For 11 crystals of three elements, the elastic constant C33 and elastic constant C13 were calculated with LDA in CP2K and are given in the table.

```
crystal   structure  C33 (GPa)  C13 (GPa)
Al2TeSe      P6_3mc      33.33        9.8
Ga2TeSe        P3m1      30.50       12.7
GeBi2I2        R-3m      38.09       15.9
TiSnSe4       P-3m1      40.11       18.7
Bi3SbSe6        R3m      57.84       30.6
Zn2GeTe3       P3m1      71.71       31.4
Si3Ge2Sn       P3m1     167.16       33.5
Sc2SeO2      I4/mmm     200.84       47.5
Bi2SeO2      I4/mmm     134.06       50.5
AlInS3     P6_3/mmc     173.30       50.7
ZnNiSn2       P-3m1     181.55       57.8
```

- Elastic constant C13 ranges from 9.8 GPa for Al2TeSe to 57.8 GPa for ZnNiSn2.
- As a rule, a higher elastic constant C33 goes with a higher elastic constant C13, though not in every case.
- Sc2SeO2 goes against this: its elastic constant C33 is higher than that of AlInS3 (200.84 GPa against 173.30 GPa), yet its elastic constant C13 is lower (47.5 GPa against 50.7 GPa).
- Mean elastic constant C13: 18.0 GPa for the 3 crystals that contain tellurium, 38.1 GPa for the rest.